A survey of point defects in crystals that contain lithium by calculated maximum atomic spin moment and maximum gap near the Fermi level

For 7 point defects in crystals that contain lithium, the maximum atomic spin moment and maximum gap near the Fermi level listed here were calculated with r2SCAN, using VASP.

| crystal | crystal structure | defect | max. spin moment of an atom (μB) | max. gap near the Fermi level (eV) |
|---|---|---|---|---|
| LiF | rock salt | F vacancy, cell of 53 atoms | 0.011 | 6.22 |
| LiAsF6 | R-3 | Sn-doped, cell of 32 atoms | 0.128 | 6.37 |
| Li2S | antifluorite | Zn-doped, cell of 48 atoms | 0.276 | 3.17 |
| LiInS2 | I-42d | 6.25% Sb | 0.339 | 0.83 |
| Li2SiO3 | Cmc2_1 | Al-doped, cell of 36 atoms | 0.362 | 5.57 |
| Li6VCl8 | Fm-3m | Cl vacancy (6-fold site), cell of 29 atoms | 2.643 | 2.86 |
| LiCrO2 | R-3m | F-doped, cell of 28 atoms | 3.149 | 1.68 |

The maximum gap near the Fermi level ranges from 0.83 eV for LiInS2 with 6.25% Sb to 6.37 eV for Sn-doped LiAsF6. Crystals with a larger maximum atomic spin moment mostly have a smaller maximum gap near the Fermi level. Against this tendency, the Cl vacancy in Li6VCl8 has a larger maximum atomic spin moment than LiInS2 with 6.25% Sb (2.643 μB against 0.339 μB) but a larger maximum gap near the Fermi level (2.86 eV against 0.83 eV).